For 15 crystals that contain aluminium, the table gives the mean nearest-neighbour distance, longitudinal speed of sound and bulk modulus. The values come from calculations with SevenNet-0+D3(BJ), carried out in SevenNet.

| crystal | structure | mean nearest-neighbour distance (Å) | longitudinal speed of sound (km/s) | bulk modulus (GPa) |
|---|---|---|---|---|
| AlInO3 | R3 | 1.953 | 6.86 | 178.7 |
| Al2GaInO6 | Cm | 1.857 | 6.77 | 152.2 |
| Y4AlGaIn4N10 | P2/m | 2.289 | 5.96 | 163.1 |
| AlGa4As5 | R3m | 2.455 | 4.57 | 66.3 |
| Ba2TaAlO6 | P4/mmm | 2.142 | 6.26 | 155.2 |
| Al2SbAs | P-4m2 | 2.516 | 4.76 | 62.5 |
| TaNbAl2O8 | Cm | 1.874 | 7.26 | 181.8 |
| AlGaBP3 | Pm | 2.138 | 6.64 | 97.8 |
| Al3GaB2P6 | Pm | 2.140 | 7.10 | 100.1 |
| Al2In4AsPN4 | Cm | 2.089 | 4.73 | 86.5 |
| Na3AlSiSe | Ima2 | 2.730 | 4.18 | 28.0 |
| AlGaInP3 | Cm | 2.385 | 5.58 | 80.9 |
| Al5Sb4As | Imm2 | 2.577 | 4.48 | 57.9 |
| AlGaIn2O6 | P-6m2 | 1.973 | 6.71 | 181.8 |
| AlGa2InSbAs3 | P3m1 | 2.507 | 3.93 | 54.3 |

On the whole, the crystals with the higher bulk modulus are those with the smaller mean nearest-neighbour distance. Compare Y4AlGaIn4N10 with Al2In4AsPN4. The bulk modulus is 163.1 GPa for Y4AlGaIn4N10 and 86.5 GPa for Al2In4AsPN4. The mean nearest-neighbour distance, however, is 2.289 Å for Y4AlGaIn4N10 and 2.089 Å for Al2In4AsPN4, so it is larger for Y4AlGaIn4N10. The mean nearest-neighbour distance ranges from 1.857 Å for Al2GaInO6 to 2.730 Å for Na3AlSiSe.